For 13 crystals of space group P-43m, I give the volume per atom, elastic constant C44 and longitudinal speed of sound below. These are calculated values, obtained with r2SCAN as implemented in GPAW.

| crystal | volume per atom (Å³) | C44 (GPa) | longitudinal speed of sound (km/s) |
|---|---|---|---|
| Zn4SeS3 | 20.2 | 48.7 | 5.23 |
| Ga4SbAs3 | 24.3 | 54.0 | 4.85 |
| Mg4Se3S | 25.4 | 27.2 | 5.06 |
| Si7Sn | 21.8 | 70.9 | 7.43 |
| Hg4TeSe3 | 31.2 | 19.7 | 2.88 |
| Zn4TeSe3 | 24.0 | 39.8 | 4.29 |
| Al4As3P | 22.3 | 60.0 | 6.47 |
| Li3SbS4 | 29.0 | 3.8 | 3.03 |
| Si7C | 17.4 | 96.7 | 9.41 |
| Si3Bi4 | 31.3 | 24.2 | 3.16 |
| ZnCd3S4 | 23.7 | 30.3 | 4.48 |
| ZnCd3Te4 | 33.2 | 22.8 | 3.37 |
| Hg4SeS3 | 27.1 | 20.0 | 3.13 |

- ZnCd3Te4 has the largest volume per atom here (33.2 Å³), while Si7C has the smallest (17.4 Å³).
- Where the elastic constant C44 is higher, the volume per atom is usually smaller.
- I note an exception in ZnCd3Te4 and Li3SbS4. The elastic constant C44 is 22.8 GPa for ZnCd3Te4 and 3.8 GPa for Li3SbS4, and the volume per atom is 33.2 Å³ and 29.0 Å³, so the volume per atom of ZnCd3Te4 is larger.
- I find another exception in Ga4SbAs3 and ZnCd3S4: Ga4SbAs3 has the higher elastic constant C44 of the two (54.0 GPa versus 30.3 GPa) and still shows a larger volume per atom (24.3 Å³ versus 23.7 Å³).
- Averaged over the 3 crystals that contain tellurium, the volume per atom is 29.5 Å³, against 24.2 Å³ for the rest.